For 8 crystals that contain magnesium, the density and volume per atom were calculated with RPBE using VASP, and the results are collected below. The mean atomic mass needs no calculation, since the formula alone fixes it.

| crystal | density (g/cm³) | volume per atom (Å³) | mean atomic mass (u) |
|---|---|---|---|
| CsMg3 (Pmm2) | 2.1 | 40.59 | 51.46 |
| MgS (zinc blende) | 2.0 | 23.74 | 28.18 |
| MgB2 (cubic Laves) | 2.8 | 9.16 | 15.31 |
| Mg3Sb (Fm-3m) | 3.3 | 24.75 | 48.67 |
| MgS (rock salt) | 2.6 | 18.31 | 28.18 |
| KMgF3 (cubic perovskite) | 2.8 | 14.08 | 24.08 |
| SrMg2 (P6_3/mmc) | 2.1 | 35.30 | 45.41 |
| Mg3Sb2 (P-3m1) | 3.8 | 27.34 | 63.29 |

Looking at the volume per atom, MgB2 is at the low end of the table with 9.16 Å³ and CsMg3 at the high end with 40.59 Å³. A higher mean atomic mass tends to come with a larger volume per atom in this table. Mg3Sb does not fit this tendency. Its mean atomic mass is higher than that of SrMg2 (48.67 u against 45.41 u), yet its volume per atom is smaller (24.75 Å³ against 35.30 Å³).